Crystals of space group Imm2: mean nearest-neighbour distance and formation energy

The table below lists the mean nearest-neighbour distance and formation energy of 10 crystals of space group Imm2, calculated with r2SCAN in VASP 6.6.1.

| crystal | mean nearest-neighbour distance (Å) | formation energy (eV/atom) |
|---|---|---|
| In2B3N5 | 1.692 | -0.348 |
| Mg2Co3O5 | 1.931 | -1.784 |
| SrCaTa2O6 | 2.120 | -3.112 |
| TiTaN2 | 2.165 | -1.466 |
| Hf3TiN4 | 2.215 | -1.922 |
| TaNb3C4 | 2.265 | -0.269 |
| Al2Ga3As5 | 2.453 | -0.525 |
| Hf3Si3As8 | 2.465 | -0.267 |
| TiAu7Pt | 2.760 | -0.143 |
| AuPd | 2.820 | -0.089 |

Of the crystals in the table, AuPd has the highest formation energy (-0.089 eV/atom) and SrCaTa2O6 the lowest formation energy (-3.112 eV/atom). On the whole, the mean nearest-neighbour distance is larger where the formation energy is higher. The trend does not hold everywhere. Compare In2B3N5 and Hf3TiN4, with a formation energy of -0.348 eV/atom and -1.922 eV/atom respectively. Although In2B3N5 has the higher formation energy, its mean nearest-neighbour distance of 1.692 Å is smaller than the 2.215 Å found for Hf3TiN4. For the 3 crystals that contain tantalum, the mean formation energy comes to -1.616 eV/atom. For all other crystals it is -0.725 eV/atom.